What follows is a table of 8 crystals of space group I-4m2 with their elastic constant C44 and maximum zone-centre phonon frequency without LO shift, each value calculated with PET-OMat-S in UPET.

| crystal | C44 (GPa) | max. phonon at Γ, no LO shift (cm⁻¹) |
|---|---|---|
| Ga2TlSb3 | 27 | 196 |
| CaFeCoSb2 | 31 | 262 |
| Zn5TeS4 | 38 | 307 |
| Ti2NiSi | 44 | 393 |
| TiNbCoSi2 | 49 | 545 |
| NiPtSi | 55 | 356 |
| Si5C | 83 | 593 |
| VMoC | 97 | 767 |

The elastic constant C44 ranges from 27 GPa for Ga2TlSb3 up to 97 GPa for VMoC. The elastic constant C44 follows the maximum zone-centre phonon frequency without LO shift fairly well, in the sense that crystals whose maximum zone-centre phonon frequency without LO shift is higher mostly have a higher elastic constant C44 too. Ti2NiSi and NiPtSi go against the trend. With a maximum zone-centre phonon frequency without LO shift of 393 cm⁻¹, Ti2NiSi lies above NiPtSi at 356 cm⁻¹, while its elastic constant C44 is lower, at 44 GPa against 55 GPa.